The table below lists the longitudinal speed of sound, elastic constant C13 and lattice parameter a of 12 crystals of the NiAs type. I calculated all values with MACE-MPA-0 in MACE.

```
crystal  longitudinal speed of sound (km/s)  C13 (GPa)  a (Å)
PtPb                                    2.8       56.7   4.37
PtBi                                    3.1       72.6   4.42
PtSb                                    3.6       83.5   4.23
PdSb                                    3.9       70.7   4.18
MgTe                                    4.1       27.8   4.23
NiSb                                    4.7       62.7   3.98
CoCu                                    5.5       78.2   2.50
NiS                                     5.6      103.5   3.43
AlRu                                    5.9      152.2   2.88
TaN                                     6.1      182.7   2.95
CoRu                                    6.3      134.6   2.64
TiAl                                    7.0       80.0   2.87
```

Of all entries, TiAl has the highest longitudinal speed of sound, at 7.0 km/s, and PtPb the lowest, at 2.8 km/s. A higher longitudinal speed of sound tends to come with a smaller lattice parameter a here, although the pattern is not strict. Not every pair fits. The lattice parameter a of TaN is larger than that of CoCu (2.95 Å against 2.50 Å), although the longitudinal speed of sound of TaN is higher (6.1 km/s against 5.5 km/s). The longitudinal speed of sound of CoCu (5.5 km/s) is close to that of NiS (5.6 km/s). Their lattice parameters a, 2.50 Å and 3.43 Å, differ clearly. If I take only the 3 crystals that contain platinum, the mean longitudinal speed of sound is 3.2 km/s. Without them it is 5.5 km/s. I find a steady decrease in the longitudinal speed of sound along NiSb 4.7 km/s, PdSb 3.9 km/s, PtSb 3.6 km/s, a series in which just one element moves down a group.